### Calculated mean nearest-neighbour distance, density and lattice parameter b for crystals of space group Pm that contain selenium

Listed here are 9 crystals of space group Pm that contain selenium and their mean nearest-neighbour distance, density and lattice parameter b, each value calculated by VASP 6.6.1 with PBE+D3(BJ).

```
crystal,mean nearest-neighbour distance (Å),density (g/cm³),b (Å)
YTaSe2S4,2.38,5.430,3.55
In2Sb2Te3Se3,2.79,6.149,4.09
Hf2Sn2Se5S3,2.60,6.204,3.69
NbMo3Se5S3,2.46,6.314,3.27
Nb2Mo2Te3Se5,2.61,7.242,3.42
V2Mo2Te5Se3,2.61,7.413,3.35
ReW2MoSeS7,2.41,7.512,3.15
W3MoSe8,2.55,8.698,3.28
Re2W2TeSe7,2.54,9.768,3.25
```

Lattice parameter b spans from 3.15 Å for ReW2MoSeS7 to 4.09 Å for In2Sb2Te3Se3. A larger lattice parameter b generally goes with a lower density here, though not in every case.

V2Mo2Te5Se3 and NbMo3Se5S3 go against this: V2Mo2Te5Se3 has the larger lattice parameter b (3.35 Å against 3.27 Å) but the higher density (7.413 g/cm³ against 6.314 g/cm³). Similar lattice parameter b, different density: NbMo3Se5S3 at 3.27 Å and 6.314 g/cm³, Re2W2TeSe7 at 3.25 Å and 9.768 g/cm³.